**Table of density, volume per atom, maximum atomic spin moment and degree of spin polarisation near the Fermi level for crystals of space group I4/mmm**

We look at 9 crystals of space group I4/mmm. The table gives their density, volume per atom, maximum atomic spin moment and degree of spin polarisation near the Fermi level. The values were calculated in VASP 6.6.1 with PBEsol.

```
crystal   density (g/cm³)  volume per atom (Å³)  max. spin moment of an atom (μB)  degree of spin polarisation (%)
Mn3Zn2O5            6.091                10.238                              4.26                             19.6
Nb2Cr2C3            7.188                10.753                              0.57                             25.2
Pr2NiO4             7.703                12.457                              1.62                             94.6
Sm2CuO4             8.085                12.566                              4.97                             95.1
MnFe2Pt            11.757                12.772                              3.09                              4.5
TiMn2Ga5            7.554                13.914                              2.33                              2.9
VRh2Sn             10.524                14.811                              1.05                             70.4
GdFe2Ge2            8.786                15.656                              6.82                             33.1
ThMn2Si2            8.249                16.027                              1.77                             15.5
```

Of all the crystals, MnFe2Pt has the highest density. It is 11.757 g/cm³. At the other end stands Mn3Zn2O5, with 6.091 g/cm³. There is a trend. A larger volume per atom tends to go with a higher density. The trend fails for ThMn2Si2 and MnFe2Pt. Their volume per atom values are 16.027 Å³ and 12.772 Å³. Their density values are 8.249 g/cm³ and 11.757 g/cm³. The density of ThMn2Si2 is lower, although its volume per atom is larger. The tendency fails for TiMn2Ga5 and Sm2CuO4 too. For TiMn2Ga5, the volume per atom is 13.914 Å³. For Sm2CuO4, it is 12.566 Å³. So TiMn2Ga5 has the larger volume per atom. But the density of TiMn2Ga5 is 7.554 g/cm³, and that of Sm2CuO4 is 8.085 g/cm³. The density of TiMn2Ga5 is therefore lower. Density is the mean atomic mass divided by the volume per atom. With the mass in u and the volume in Å³, multiply by 1.6605 to get g/cm³. Split the table in two. The 3 crystals that contain oxygen have a mean density of 7.293 g/cm³. The rest have 9.010 g/cm³. Sm2CuO4 and MnFe2Pt have nearly the same volume per atom, 12.566 Å³ and 12.772 Å³. Their density differs clearly: 8.085 g/cm³ against 11.757 g/cm³.